## Computed volume per atom, band gap and density for crystals that contain nitrogen

Calculated values of the volume per atom, band gap and density are reported for 8 crystals that contain nitrogen. VASP 6.6.1 was used throughout, with PBEsol as the method. The mean atomic mass is included for reference and is derived from the chemical formula rather than from the calculations.

| crystal | volume per atom (Å³) | band gap (eV) | mean atomic mass (u) | density (g/cm³) |
|---|---|---|---|---|
| Hf4TiNbN6 (P3m1) | 10.9 | 0.0 | 78.23 | 11.95 |
| ZrMo5N6 (C2/m) | 10.1 | 0.0 | 54.58 | 8.93 |
| YGaInN3 (C2/m) | 12.3 | 0.6 | 52.58 | 7.09 |
| Ti2AlN (P6_3/mmc) | 12.9 | 0.0 | 34.18 | 4.41 |
| YScN2 (R3m) | 16.0 | 2.1 | 40.47 | 4.20 |
| B4AsPN2 (Pm) | 9.2 | 0.0 | 22.14 | 4.00 |
| ScAl3B2N6 (Cm) | 10.1 | 1.5 | 19.30 | 3.16 |
| MgZn3C4N8 (C2) | 13.2 | 3.5 | 23.78 | 2.98 |

In most cases, the band gap is smaller where the density is higher. A deviation is observed for YGaInN3 compared with B4AsPN2. Its density is higher (7.09 g/cm³ against 4.00 g/cm³), but its band gap (0.6 eV) is larger than that of B4AsPN2 (0.0 eV).